**Table of maximum atomic spin moment and gap between filled and empty levels: indium-doped crystals**

For this table we calculated the maximum atomic spin moment and gap between filled and empty levels of 13 indium-doped crystals, using HSE06 as implemented in VASP. Before these calculations, the crystal structures had been relaxed with PBE.

| crystal | crystal structure | defect | max. spin moment of an atom (μB) | gap between filled and empty levels (eV) |
|---|---|---|---|---|
| MgTe | wurtzite | In-doped, cell of 36 atoms | 0.25 | 0.267 |
| Cs2SnCl6 | Fm-3m | In-doped, cell of 36 atoms | 0.11 | 0.276 |
| SnS2 | Fd-3m | In-doped, cell of 24 atoms | 0.12 | 0.000 |
| HfO2 | P4_2/nmc | In-doped, cell of 24 atoms | 0.07 | 0.000 |
| MgMnTe2 | P-4m2 | In-doped, cell of 32 atoms | 4.42 | 0.338 |
| Si2GeO6 | C2 | In-doped, cell of 36 atoms | 0.17 | 0.000 |
| SiGeO4 | I-4 | In-doped, +2.25% biaxial strain in the (001) plane, cell of 24 atoms | 0.19 | 0.563 |
| Mg3Te2Se | P6_3mc | In-doped, cell of 36 atoms | 0.25 | 0.315 |
| Ge3N4 | Fd-3m | In-doped, cell of 28 atoms | 0.17 | 0.000 |
| ZnGa2Se4 | I-4 | In-doped, +3% biaxial strain in the (001) plane, cell of 35 atoms | 0.11 | 0.000 |
| SnSiO4 | C222_1 | In-doped, cell of 24 atoms | 0.34 | 0.380 |
| Si3Ge3N8 | Cc | In-doped, cell of 28 atoms | 0.22 | 0.000 |
| ZnHgTeSe | R3m | In-doped, cell of 28 atoms | 0.09 | 0.000 |

Looking at maximum atomic spin moment and gap between filled and empty levels side by side, most crystals with a larger maximum atomic spin moment also show a larger gap between filled and empty levels. The trend does not hold for In-doped Si3Ge3N8 and In-doped Cs2SnCl6. In-doped Si3Ge3N8 has a larger maximum atomic spin moment than In-doped Cs2SnCl6 (0.22 μB and 0.11 μB). Its gap between filled and empty levels of 0.000 eV is still smaller than the 0.276 eV of In-doped Cs2SnCl6.